Using VASP at the HSE06+D3(BJ) level, I obtained the band gaps of 10 crystals of space group R3m, as listed below. I took the crystal structures from earlier relaxations with PBE+D3(BJ). The column of mean atomic mass needs no calculation, since the formula determines it.

```
crystal	mean atomic mass (u)	band gap (eV)
Al2SeS	41	2.002
Mg2AsI	63	1.520
Zn2PI	72	1.722
GaSe	74	1.670
Zn2AsI	83	1.184
Cd2AsI	107	0.536
CdI2	122	3.242
Bi2TeSeS	131	0.537
BiSbTe3	143	0.315
Hg2AsI	151	0.000
```

The band gap ranges from 0.000 eV for Hg2AsI up to 3.242 eV for CdI2. The mean atomic mass and the band gap tend to move in opposite directions: where the mean atomic mass is higher, the band gap is mostly smaller. I note an exception in CdI2 and Mg2AsI: CdI2 has the higher mean atomic mass (122 u, against 63 u for Mg2AsI), while its band gap of 3.242 eV is larger than the 1.520 eV of Mg2AsI. Down the group, the band gap drops at every step: Zn2AsI 1.184 eV, Cd2AsI 0.536 eV, Hg2AsI 0.000 eV.